## The net spin moment per atom and degree of spin polarisation near the Fermi level of crystals that contain titanium as calculated

For 9 crystals that contain titanium, the following table gives the net spin moment per atom and degree of spin polarisation near the Fermi level. These values come from calculations with LDA, carried out in SIESTA. The structures used here were not relaxed with the same method but had been relaxed beforehand with r2SCAN. The column for mean atomic mass stands apart from the rest, because it is determined by the formula rather than obtained from the calculations.

| crystal | mean atomic mass (u) | net moment per atom (μB) | degree of spin polarisation (%) |
|---|---|---|---|
| TiSbO3 (R3m) | 43.52 | 0.197 | 91 |
| TiVO4 (I-4m2) | 27.13 | 0.153 | 88 |
| TiTaO4 (I-4m2) | 48.80 | 0.124 | 85 |
| TiAlFe2 (Heusler) | 46.63 | 0.230 | 73 |
| TiNbO4 (I-4m2) | 34.13 | 0.093 | 54 |
| Ba2TiVO6 (P4/mmm) | 46.95 | 0.062 | 36 |
| Ti4CrN5 (I4/m) | 31.35 | 0.184 | 17 |
| ZrTi2VN4 (C2/m) | 36.74 | 0.078 | 3 |
| Ti3Cu4 (I4/mmm) | 56.83 | 0.045 | 1 |

Crystals with a larger net spin moment per atom tend to have a higher degree of spin polarisation near the Fermi level as well, although this is a tendency rather than a strict rule. TiAlFe2 and TiVO4 run against this tendency. TiAlFe2 has the larger net spin moment per atom (0.230 μB against 0.153 μB), while its degree of spin polarisation near the Fermi level of 73 % is lower than the 88 % of TiVO4.